Below you will find 11 crystals of two elements, together with their density of states near the Fermi level and Fermi velocity. These numbers were calculated using Quantum ESPRESSO 7.5 and BLYP. Note for beginners: the structures were not relaxed with the same method. That step was done beforehand with PBEsol. The mean atomic mass is included for comparison. It follows from the formula rather than from the calculations.

\begin{tabular}{lrrr}
\hline
crystal & DOS within 0.2 eV of the Fermi level (states/eV per atom) & mean Fermi velocity (×10⁵ m/s) & mean atomic mass (u) \\
\hline
InAg (P-3m1) & 0.3 & 10.0 & 111.34 \\
CuSe (P4\_2/mmc) & 0.3 & 7.5 & 71.26 \\
WMo3 (P2/m) & 0.6 & 6.9 & 117.92 \\
CuS (P4\_2/mmc) & 0.4 & 6.3 & 47.80 \\
MoN (WC type) & 0.5 & 6.2 & 54.98 \\
FePt (P4/mmm) & 0.6 & 5.3 & 125.46 \\
NiRu (P4/mmm) & 1.3 & 3.9 & 79.88 \\
Fe2Pd (I4/mmm) & 0.8 & 3.5 & 72.70 \\
CoRu (CsCl type) & 1.8 & 3.1 & 80.00 \\
CuO (P4\_2/mmc) & 0.5 & 3.0 & 39.77 \\
CrB2 (P6/mmm) & 0.9 & 2.5 & 24.54 \\
\hline
\end{tabular}

There is a tendency here: the higher the density of states near the Fermi level, the lower the Fermi velocity. It does not hold for every pair. Not every pair follows this. The Fermi velocity of NiRu (3.9 ×10⁵ m/s) is higher than that of CuO (3.0 ×10⁵ m/s), even though NiRu has a higher density of states near the Fermi level, 1.3 states/eV per atom against 0.5 states/eV per atom.

The 3 crystals that contain copper have a mean density of states near the Fermi level of 0.4 states/eV per atom, while the rest have a mean of 0.8 states/eV per atom. The series CuO 0.5 states/eV per atom, CuS 0.4 states/eV per atom, CuSe 0.3 states/eV per atom changes just one element, going down a group of the periodic table. At each step, the density of states near the Fermi level decreases.